Table entries give the volume per atom, density and formation energy for 11 crystals that contain calcium. These values come from PBEsol calculations carried out in VASP 6.6.1. The mean atomic mass is not a calculated result. It follows directly from the chemical formula.

```
crystal            volume per atom (Å³)  mean atomic mass (u)  density (g/cm³)  formation energy (eV/atom)
Ca3MgO4 (Pmmm)                   12.639                 26.07             3.42                     -2.9320
CaLiSn (P6_3/mmc)                25.711                 55.24             3.57                     -0.4545
SrCaF4 (P4/nmm)                  14.640                 33.95             3.85                     -3.9513
Ca3CdF8 (Pm-3m)                  13.279                 32.05             4.01                     -3.5165
CaMoSO2 (P4/mmm)                 14.867                 40.02             4.47                     -1.9147
BaCaTi2O6 (Imm2)                 12.248                 36.91             5.00                     -3.2070
CaMgTe2Se8 (I-4)                 25.656                 79.28             5.13                     -0.2925
Ca2RuSnO6 (I4/m)                 11.993                 39.59             5.48                     -2.0502
BaSrCaWO6 (I-4)                  14.164                 54.49             6.39                     -2.9057
CaHgSb (P-62m)                   27.099                120.81             7.40                     -0.6074
SrCaAu4As4 (C2/m)                21.202                121.53             9.52                     -0.4924
```

- The table shows a tendency for the volume per atom to grow as the mean atomic mass grows.
- The tendency does not hold for Ca2RuSnO6 and Ca3CdF8. Of the two, Ca2RuSnO6 has the higher mean atomic mass, at 39.59 u compared with 32.05 u. Its volume per atom, however, is smaller: 11.993 Å³ compared with 13.279 Å³.
- The volume per atom ranges from 11.993 Å³ for Ca2RuSnO6 to 27.099 Å³ for CaHgSb.

The calculations leave open whether all of these crystals can be made. Some exist only on paper.